### Calculation results for crystals of three elements, effective electron masses

Calculations with PBE in CP2K gave the effective electron masses of 11 crystals of three elements. These values are collected in the table. The geometries were not relaxed in these runs. They had been relaxed with PBEsol before. The mean atomic mass was worked out from the formula. The calculations did not produce it.

| crystal | electron mass (mₑ) | mean atomic mass (u) |
|---|---|---|
| SiGeO4 (P6_3mc) | 0.47 | 27.5 |
| ZrSiO4 (P-4m2) | 0.34 | 30.6 |
| ScGa5N6 (Cm) | 0.21 | 39.8 |
| Sc3BiO6 (R-3) | 1.50 | 44.0 |
| ZrWO5 (I4mm) | 0.44 | 50.7 |
| LiBiO3 (R-3c) | 0.46 | 52.8 |
| LuY3O6 (R3) | 0.49 | 53.8 |
| WSnO5 (Pmc2_1) | 0.54 | 54.6 |
| YInN2 (P-3m1) | 0.31 | 57.9 |
| LuYO3 (R3c) | 0.45 | 62.4 |
| Sn9Pb3O16 (C222) | 0.26 | 69.5 |

Knowing the effective electron mass of a crystal in this table says little about its mean atomic mass. Sc3BiO6 has the largest effective electron mass in the table, at 1.50 mₑ. ScGa5N6 has the smallest, at 0.21 mₑ.